Surface energy, mean nearest-neighbour distance and work function in films with (110) faces, computed values

The table lists surface energy, mean nearest-neighbour distance and work function for 9 films with (110) faces, all calculated at the PBE level with SIESTA 5.4.2.

| crystal | crystal structure | film | surface energy (J/m²) | mean nearest-neighbour distance (Å) | work function (eV) |
|---|---|---|---|---|---|
| Li7Sn2(110) | Cmmm | 11.9 Å | 1.1 | 2.7153 | 3.37 |
| Li2AlAg(110) | F-43m | 8.8 Å | 0.9 | 2.6704 | 3.62 |
| MgAu(110) | CsCl type | 9.2 Å | 1.0 | 2.8310 | 3.67 |
| Al(110) | fcc | 5.6 Å | 1.0 | 2.8147 | 3.88 |
| NbCoPb(110) | half-Heusler | 8.5 Å | 1.8 | 2.4805 | 3.94 |
| Ni(110) | fcc | 9.9 Å | 2.8 | 2.4179 | 3.95 |
| MgRh(110) | CsCl type | 11.0 Å | 1.6 | 2.6848 | 3.96 |
| AlPd(110) | CsCl type | 8.6 Å | 1.3 | 2.6016 | 4.59 |
| IrRu(110) | P4/mmm | 7.6 Å | 3.3 | 2.6089 | 4.86 |

Between Ni(110) (2.4179 Å) and MgAu(110) (2.8310 Å) lies the whole spread of mean nearest-neighbour distance in this table. Crystals with a higher surface energy mostly have a smaller mean nearest-neighbour distance, though not in every case. Compare Li7Sn2(110) with Li2AlAg(110). The surface energy of Li7Sn2(110) is 1.1 J/m², that of Li2AlAg(110) 0.9 J/m², and yet the mean nearest-neighbour distance of Li7Sn2(110) (2.7153 Å) is larger than that of Li2AlAg(110) (2.6704 Å).